# A survey of volume per atom and minimum direct gap in crystals of four elements

Using VASP 6.6.1 with LAK, the volume per atom and minimum direct gap were calculated for 9 crystals of four elements, and the results are gathered in the table. Note on the columns: the mean atomic mass is derived from the formula, not from the calculations. Not all of these crystals need be possible to make, and calculations of this kind cannot settle the question. Some exist only on paper.

| crystal | structure | volume per atom (Å³) | minimum direct gap (eV) | mean atomic mass (u) |
|---|---|---|---|---|
| Zr2SiGeO8 | Imm2 | 10.904 | 3.124 | 34.26 |
| Y6ScInN8 | R-3m | 14.356 | 1.475 | 50.33 |
| CdMoSiO6 | P312 | 11.516 | 2.467 | 36.94 |
| In2CuPSe2 | I-4m2 | 26.194 | 0.251 | 80.35 |
| Cs4GePb3Br12 | Im-3m | 40.809 | 2.021 | 109.24 |
| KYHf2O6 | Amm2 | 13.878 | 5.179 | 58.10 |
| PbBIF4 | F-43m | 17.407 | 3.239 | 60.13 |
| Mg4SiSnO8 | F-43m | 10.425 | 4.241 | 26.57 |
| Zn6WTeN8 | Pm | 12.906 | 2.019 | 50.99 |

The mean atomic mass and the volume per atom tend to rise together, with a higher mean atomic mass generally accompanied by a larger volume per atom. KYHf2O6 does not fit this tendency: its mean atomic mass is higher than that of Y6ScInN8 (58.10 u against 50.33 u), yet its volume per atom is smaller (13.878 Å³ against 14.356 Å³).